This table contains calculated values of distance to the site's neighbours, change in volume per atom and substitution energy for 12 silver-doped crystals. The calculations used PET-OMat-S and were carried out in UPET 0.3.1.

\begin{tabular}{lrrrrr}
\hline
crystal & crystal structure & defect & mean distance to neighbours (Å) & change in volume (\%) & substitution energy (eV) \\
\hline
Ti2Pd & I4/mmm & Ag-doped, cell of 27 atoms & 2.787 & 0.86 & 1.443 \\
MgZnTe2 & R3m & Ag-doped, cell of 32 atoms & 2.784 & 0.63 & 0.895 \\
NiPd2PtSi2 & P-4m2 & Ag-doped, cell of 24 atoms & 2.707 & 0.86 & 1.718 \\
VPt3 & Cu3Au type & Ag-doped, cell of 32 atoms & 2.798 & 0.45 & 1.159 \\
ThGaIr & P-62m & Ag-doped, cell of 27 atoms & 3.019 & 0.91 & 1.846 \\
AuPd & R-3m & Ag-doped, cell of 32 atoms & 2.859 & -0.08 & -0.027 \\
MgW & Cmmm & Ag-doped, −1\% biaxial strain in the (010) plane, cell of 36 atoms & 2.971 & -0.30 & 0.042 \\
SrZrGa4Pd4 & P4mm & Ag-doped, cell of 30 atoms & 2.688 & 0.75 & 1.138 \\
MgS & NiAs type & Ag-doped, cell of 36 atoms & 2.700 & 0.75 & 2.823 \\
TaRe & Cmmm & Ag-doped, cell of 32 atoms & 2.837 & 0.45 & 1.738 \\
Zn2HgTe2Se & Cm & Ag-doped, +4.5\% biaxial strain in the (10-10) plane, cell of 24 atoms & 2.712 & -0.71 & 0.353 \\
HgS & zinc blende & Ag-doped, cell of 54 atoms & 2.537 & -0.45 & 0.433 \\
\hline
\end{tabular}

In this set of crystals, change in volume per atom shows no clear dependence on distance to the site's neighbours. A close match in distance to the site's neighbours between Ag-doped NiPd2PtSi2 and Ag-doped Zn2HgTe2Se (2.707 Å, 2.712 Å) is accompanied by a clear difference in change in volume per atom (0.86 %, -0.71 %).